Table of maximum shift of a host atom and outward shift of the neighbours, point defects in crystals that contain sulfur

The table gives maximum shift of a host atom and outward shift of the neighbours of 8 point defects in crystals that contain sulfur. These are calculated values, obtained with PBE+D3(BJ) in GPAW 26.7.0.

| crystal | crystal structure | defect | max. shift of a host atom (Å) | mean outward shift of neighbours (Å) |
|---|---|---|---|---|
| Nb2SeS3 | P3m1 | Nb vacancy (next to 3 S and 3 Se), cell of 23 atoms | 0.18 | 0.04 |
| Ga3InTe2S2 | P3m1 | S-on-Te antisite (site 1 of 2), cell of 32 atoms | 0.10 | -0.10 |
| Al2SeS | P-6m2 | Al vacancy (next to 1 Al and 3 S), cell of 31 atoms | 1.24 | -0.62 |
| W4Te3S5 | Pm | Te vacancy (site 1 of 3), cell of 23 atoms | 0.16 | -0.13 |
| NbMoSe2S2 | P-6m2 | Nb vacancy, cell of 23 atoms | 0.07 | 0.05 |
| Ga3InSe3S | P3m1 | Se vacancy (site 3 of 3), cell of 31 atoms | 0.19 | -0.18 |
| W2Mo2SeS7 | Pm | S-on-Mo antisite (next to 6 S), cell of 24 atoms | 0.06 | 0.02 |
| MoTeS | P-3m1 | Te vacancy, −0.8% biaxial strain in the (0001) plane, cell of 23 atoms | 0.08 | -0.06 |

- The maximum shift of a host atom of the Al vacancy in Al2SeS is the largest in the set (1.24 Å). The maximum shift of a host atom of the S-on-Mo antisite in W2Mo2SeS7 is the smallest (0.06 Å).
- Crystals with a larger maximum shift of a host atom mostly have a smaller outward shift of the neighbours.
- The Nb vacancy in Nb2SeS3 and the S-on-Te antisite in Ga3InTe2S2 go against this. The Nb vacancy in Nb2SeS3 has the larger maximum shift of a host atom (0.18 Å against 0.10 Å), yet its outward shift of the neighbours is larger: 0.04 Å against -0.10 Å.